Calculations with optB88-vdW in CP2K 2026.2 give the density, minimum direct gap and formation energy shown here. The set holds 7 crystals that contain gold.

```
crystal     structure  density (g/cm³)  minimum direct gap (eV)  formation energy (eV/atom)
Au2GeS3            Cc              6.8                      0.3                       -0.15
RbAuI3           C2/m              5.3                      0.5                       -1.02
AuBiCl4          C2/m              5.2                      0.9                       -0.75
RbAuCl4        P2_1/c              4.0                      1.0                       -1.17
KAuCl4         P2_1/c              3.8                      1.1                       -1.16
Cs2AuSbCl6      Fm-3m              4.3                      1.4                       -1.42
Al2Au2SeS3         C2              5.9                      1.6                       -0.74
```

Compare the two ends. Au2GeS3 shows the highest formation energy, -0.15 eV/atom. Cs2AuSbCl6 shows the lowest formation energy, -1.42 eV/atom. Density and formation energy tend to move together. Where the density is higher, the formation energy is mostly higher.

Take Cs2AuSbCl6 and KAuCl4. Cs2AuSbCl6 has the higher density, 4.3 g/cm³ against 3.8 g/cm³. But its formation energy is lower, -1.42 eV/atom against -1.16 eV/atom. The 4 crystals that contain chlorine have a mean formation energy of -1.12 eV/atom. The others average -0.64 eV/atom.